Each row is one of 13 crystals of space group I-42m, with its calculated elastic constant C12 and Poisson's ratio. The method was MACE-MPA-0, and the program was MACE.

\begin{tabular}{lrr}
\hline
crystal & C12 (GPa) & Poisson's ratio \\
\hline
V2CrO6 & 146 & 0.404 \\
In2CdGeBi4 & 30 & 0.384 \\
HfMnCu2S4 & 62 & 0.382 \\
MnIn2AgS4 & 39 & 0.380 \\
AlGaAg2S4 & 51 & 0.350 \\
Mn2GaAgTe4 & 33 & 0.348 \\
In2CdGeSb4 & 37 & 0.331 \\
In2CdGeP4 & 57 & 0.330 \\
In2CdGeAs4 & 46 & 0.329 \\
In4SbAsP2 & 47 & 0.326 \\
Zn2AlAgTe4 & 34 & 0.318 \\
Al4As3P & 72 & 0.310 \\
ZnBeSn2As4 & 52 & 0.308 \\
\hline
\end{tabular}

Elastic constant C12 and Poisson's ratio show no clear relation in this table. For In2CdGeP4 0.330, In2CdGeAs4 0.329, In2CdGeSb4 0.331, In2CdGeBi4 0.384, the Poisson's ratio shows no steady trend down the group. The highest Poisson's ratio belongs to V2CrO6 (0.404), and the lowest Poisson's ratio to ZnBeSn2As4 (0.308). Averaged over the 4 crystals that contain arsenic, the Poisson's ratio is 0.318. Over all other crystals it is 0.359.